**Crystals of space group P3m1 that contain selenium compared by formation energy, lattice parameter a and density**

Below are 14 crystals of space group P3m1 that contain selenium with their formation energy, lattice parameter a and density, each calculated with PBE+D3(BJ) using GPAW.

\begin{tabular}{lrrr}
\hline
crystal & formation energy (eV/atom) & a (Å) & density (g/cm³) \\
\hline
Pt3Te3Se2S & -0.359 & 3.895 & 10.0 \\
Pt4Te3Se2S3 & -0.002 & 3.605 & 9.5 \\
TaWSe2S2 & -0.862 & 3.288 & 8.4 \\
HfTa2MoSe8 & -0.832 & 3.439 & 8.1 \\
ZrHf4TeSe9 & -1.286 & 3.732 & 7.4 \\
Zr2Hf3Te4Se6 & -1.144 & 3.769 & 7.3 \\
NbTeSe & -0.640 & 3.516 & 7.3 \\
PtSn2Te3SeS2 & -0.278 & 3.929 & 7.3 \\
ZrPt2SeS5 & -0.846 & 3.610 & 6.9 \\
NbReSeS3 & -0.719 & 3.287 & 6.8 \\
Ti2Re2SeS7 & -0.813 & 3.248 & 6.0 \\
HfTiSe2S2 & -1.375 & 3.552 & 5.9 \\
Cd3SeS2 & -0.643 & 4.191 & 5.1 \\
Sn5Se3S7 & -0.490 & 3.716 & 5.0 \\
\hline
\end{tabular}

The lattice parameter a is largest for Cd3SeS2 (4.191 Å) and smallest for Ti2Re2SeS7 (3.248 Å). There is no evident relation between lattice parameter a and formation energy in these data. ZrHf4TeSe9 and Sn5Se3S7 have nearly the same lattice parameter a (3.732 Å and 3.716 Å) but clearly different formation energy: -1.286 eV/atom against -0.490 eV/atom.